The table lists the minimum direct gap and effective hole mass of 11 crystals of three elements, calculated with SCAN in VASP 6.6.1. Structures relaxed previously with PBEsol were used for these calculations. The mean atomic mass is not a result of the calculations but follows from the formula.

```
crystal  structure  mean atomic mass (u)  minimum direct gap (eV)  hole mass (mₑ)
LiNO3         R-3c                 13.79                    3.850             3.6
Mg2TiO4      P-3m1                 22.92                    4.937             2.6
Si5GeC6       P3m1                 23.76                    3.516             0.6
ZrSiC2         R3m                 35.83                    1.291             0.8
Ge3N2O3     Cmc2_1                 36.74                    1.735             1.0
Sc3InN4     I4/mmm                 38.21                    1.092             0.5
ScInN2       P-6m2                 46.95                    0.997             0.6
Zr3HfO8         P2                 48.35                    4.915             2.2
HfSn3O8         P2                 55.22                    2.906             2.4
CsKCl2        Cmcm                 60.73                    5.223             2.4
LaYTe3        P3m1                122.12                    1.279             0.3
```

Values of the effective hole mass range from 0.3 mₑ for LaYTe3 to 3.6 mₑ for LiNO3. On the whole, the effective hole mass is larger where the minimum direct gap is larger, although the tendency is not strict. An exception is seen for CsKCl2 and LiNO3: CsKCl2 has the larger minimum direct gap of the two (5.223 eV against 3.850 eV), yet its effective hole mass is smaller (2.4 mₑ against 3.6 mₑ). The 5 crystals that contain oxygen have a mean effective hole mass of 2.4 mₑ, the others one of 0.9 mₑ.